## Crystals of space group R-3m: elastic constant C12, formation energy and elastic constant C13

Shown below are 11 crystals of space group R-3m with their elastic constant C12, formation energy and elastic constant C13. All values were calculated with PBEsol using VASP.

| crystal | C12 (GPa) | formation energy (eV/atom) | C13 (GPa) |
|---|---|---|---|
| Cs3RbI3Cl | 8.35 | -1.7248 | 9.2 |
| CsLaCl4 | 21.33 | -2.3228 | 16.2 |
| PtSn3S8 | 21.82 | -0.4461 | 20.7 |
| RbScSe2 | 22.81 | -1.6038 | 25.4 |
| NaInTe2 | 24.20 | -0.5139 | 18.1 |
| ScAuS2 | 35.15 | -1.1963 | 65.2 |
| SrZnO2 | 35.34 | -2.0484 | 51.2 |
| Cu3AgO2 | 69.34 | -0.3531 | 85.1 |
| ZrNbSi2 | 78.81 | -0.5149 | 121.8 |
| AlAg | 79.19 | -0.0723 | 72.9 |
| B6Bi | 116.45 | 0.1759 | 42.2 |

On the whole, the formation energy and the elastic constant C12 rise together: where the formation energy is higher, the elastic constant C12 is mostly higher too. The trend does not hold everywhere. Compared with SrZnO2, PtSn3S8 has a higher formation energy (-0.4461 eV/atom against -2.0484 eV/atom), but its elastic constant C12 is lower (21.82 GPa against 35.34 GPa). The formation energy does not settle the elastic constant C12, as NaInTe2 and ZrNbSi2 show. Their formation energy is close (-0.5139 eV/atom against -0.5149 eV/atom), while their elastic constant C12 is 24.20 GPa against 78.81 GPa.